SevenNet calculations at the SevenNet-0+D3(BJ) level gave the outward shift of the neighbours, defect formation energy and maximum shift of a host atom of the 10 point defects in crystals that contain tantalum listed here.

| crystal | crystal structure | defect | mean outward shift of neighbours (Å) | defect formation energy (eV) | max. shift of a host atom (Å) |
|---|---|---|---|---|---|
| LiTaO3 | R3c | Li vacancy, cell of 39 atoms | 0.09 | 4.65 | 0.103 |
| Ba3SrTa2O9 | P-3m1 | O vacancy (6-fold site), cell of 29 atoms | 0.01 | 5.99 | 0.426 |
| ScTaO4 | C2/c | O vacancy (4-fold site), cell of 23 atoms | -0.05 | 6.34 | 0.222 |
| Li2TaPO6 | R3 | P vacancy, cell of 39 atoms | 0.19 | 13.70 | 0.861 |
| Ba2Ta2O7 | Imma | Ba vacancy (4-fold site), cell of 43 atoms | 0.07 | 7.53 | 0.161 |
| Sr2Ta2O7 | Fd-3m | Sr vacancy, cell of 43 atoms | -0.03 | 8.50 | 0.116 |
| Li2TaSbO6 | R3 | Li vacancy (site 1 of 2), cell of 39 atoms | 0.07 | 4.28 | 0.125 |
| KTaO3 | cubic perovskite | K vacancy, cell of 34 atoms | 0.02 | 3.97 | 0.031 |
| NaTaN2 | R-3m | Na vacancy, cell of 27 atoms | 0.02 | 2.73 | 0.078 |
| K2TaNbO6 | Pmm2 | O vacancy (site 1 of 5), cell of 29 atoms | 0.15 | 5.41 | 0.172 |

No clear trend links outward shift of the neighbours and maximum shift of a host atom across these crystals. Averaged over the 3 crystals that contain lithium, the outward shift of the neighbours is 0.12 Å. The remaining crystals average 0.03 Å. The outward shift of the neighbours ranges from -0.05 Å for the O vacancy in ScTaO4 to 0.19 Å for the P vacancy in Li2TaPO6. Only neutral defects are considered, and atoms are exchanged with the pure elements in computing their energies.